## Transverse speed of sound and shear modulus across crystals of four elements

I ran SevenNet-l3i5+D3(BJ) calculations in SevenNet on 11 crystals of four elements, and the table below collects their transverse speed of sound and shear modulus.

```
crystal	structure	transverse speed of sound (km/s)	shear modulus (GPa)
Y4Hf3TiO14	R-3m	3.7	94
ScAlGa2O6	R3	4.2	90
ZnCdGe2O6	R3	3.6	87
Sc2AlInO6	P-6m2	3.8	65
HfSi4GeN8	Pm	3.2	49
ZnGaTlO4	R3m	2.4	42
LuScNi2Sb2	R3m	2.2	41
Rb2TaNbO6	I4mm	2.4	30
ZrSi3Sn2O12	P1	2.5	24
ZrNb2Si3O12	P1	2.1	14
ZnHgTeSe	R3m	1.4	14
```

As a rule, the shear modulus is higher where the transverse speed of sound is higher, with some exceptions. I note an exception in ZrSi3Sn2O12 and LuScNi2Sb2. The transverse speed of sound is 2.5 km/s for ZrSi3Sn2O12 and 2.2 km/s for LuScNi2Sb2, and the shear modulus is 24 GPa and 41 GPa, so the shear modulus of ZrSi3Sn2O12 is lower. Mean shear modulus: 29 GPa for the 3 crystals that contain silicon, 58 GPa for all others.

I cannot tell from these calculations whether all the crystals listed can be made. Some of them exist only on paper.